Table of formation energy and estimated Vickers hardness for crystals that contain arsenic

Below are 8 crystals that contain arsenic with their formation energy and estimated Vickers hardness. The values come from SevenNet-0 calculations run in SevenNet 0.13.0.

```
crystal                formation energy (eV/atom)  estimated Vickers hardness (GPa)
In4Sb2AsP (Pm)                              -0.14                                 2
GaInSbAs (I2_12_12_1)                       -0.19                                 2
AlGaInAs3 (P3m1)                            -0.34                                 3
Ga6Sb2AsP3 (Pm)                             -0.28                                 3
Ga4SbAsP2 (P-42m)                           -0.31                                 4
Al5InAs6 (Pmm2)                             -0.45                                 4
Al12Sb2AsP9 (Cm)                            -0.53                                 5
Al12SbAs2P9 (Cm)                            -0.57                                 5
```

As a rule here, the estimated Vickers hardness is lower in crystals whose formation energy is higher. Ga4SbAsP2 and AlGaInAs3 go against this. Although Ga4SbAsP2 has the higher formation energy of the two (-0.31 eV/atom and -0.34 eV/atom), its estimated Vickers hardness of 4 GPa is higher than the 3 GPa of AlGaInAs3.